### Crystals that contain scandium compared by effective hole mass, band gap and volume per atom

In this section we look at 15 crystals that contain scandium, whose effective hole mass, band gap and volume per atom were calculated with r2SCAN in VASP and are given in the table below.

| crystal | structure | hole mass (mₑ) | band gap (eV) | volume per atom (Å³) |
|---|---|---|---|---|
| ScTaSiGeO8 | I-4m2 | 3.2 | 4.28 | 10.84 |
| Y2ScAl3N6 | P3m1 | 3.1 | 2.82 | 13.51 |
| NaScSe2O6 | Pnma | 1.9 | 4.28 | 14.33 |
| LaScO3 | C2/m | 1.7 | 3.42 | 16.30 |
| ScInN2 | I-42d | 1.7 | 2.24 | 15.08 |
| Sc2PbB2S7 | R32 | 1.4 | 2.52 | 29.87 |
| LaSc3Al4O12 | Im-3m | 0.7 | 2.10 | 9.77 |
| ScIn2N3 | Immm | 0.5 | 1.26 | 12.30 |
| Sc2SnTe4 | I-4m2 | 0.4 | 0.46 | 31.27 |
| LaScB2Te6 | R-3 | 0.4 | 1.09 | 32.36 |
| Y2Sc5GaN8 | C222 | 0.4 | 0.75 | 12.13 |
| YSc2Al3N6 | P2/m | 0.3 | 1.18 | 10.97 |
| Y3Sc2BN6 | P2/m | 0.3 | 0.71 | 12.68 |
| Sc5InN6 | P-6m2 | 0.3 | 1.48 | 13.71 |
| ScPdAs | half-Heusler | 0.2 | 0.56 | 18.95 |

The volume per atom is largest for LaScB2Te6, where it reaches 32.36 Å³, and smallest for LaSc3Al4O12, where it comes to 9.77 Å³. The volume per atom does not appear to follow the band gap in any clear way across this table. Averaging over the 3 crystals that contain boron, we obtain a volume per atom of 24.97 Å³, whereas the rest of the table gives 14.93 Å³.